Here we look at 9 crystals that contain carbon. The table shows their maximum zone-centre phonon frequency without LO shift, bulk modulus and minimum optical phonon frequency. We calculated these values with PBE, using VASP.

```
crystal,structure,"max. phonon at Γ, no LO shift (cm⁻¹)",bulk modulus (GPa),min. optical phonon at Γ (cm⁻¹)
TaMoC2,P4/mmm,589.48,327.77,138.1
Ta2NbC3,I4/mmm,613.48,316.25,132.4
Hf4CN,Cmmm,615.34,185.01,44.9
TiNbAlC,P-6m2,637.74,160.00,88.0
Si9C,I-4,670.39,103.61,186.2
Si2GeSnC2,P3m1,748.33,105.52,73.4
Si2SnCO8,C2,1139.91,34.44,102.5
Rb2PtC2,P-3m1,1776.62,36.21,35.2
CaMgC4,Cm,1881.37,56.57,107.9
```

Now compare the maximum zone-centre phonon frequency without LO shift with the bulk modulus. Crystals with a higher maximum zone-centre phonon frequency without LO shift mostly have a lower bulk modulus. This is a tendency, not a strict rule. Take CaMgC4 and Si2SnCO8 as a counterexample. Their maximum zone-centre phonon frequency without LO shift values are 1881.37 cm⁻¹ and 1139.91 cm⁻¹. Their bulk modulus values are 56.57 GPa and 34.44 GPa. So CaMgC4 has the higher maximum zone-centre phonon frequency without LO shift, but its bulk modulus is higher. A similar maximum zone-centre phonon frequency without LO shift does not mean a similar bulk modulus. Ta2NbC3 has 613.48 cm⁻¹ and Hf4CN has 615.34 cm⁻¹. Yet their bulk modulus values are 316.25 GPa and 185.01 GPa. Now split the table into two groups. 3 crystals contain silicon. Their mean bulk modulus is 81.19 GPa. The remaining crystals have a mean bulk modulus of 180.30 GPa.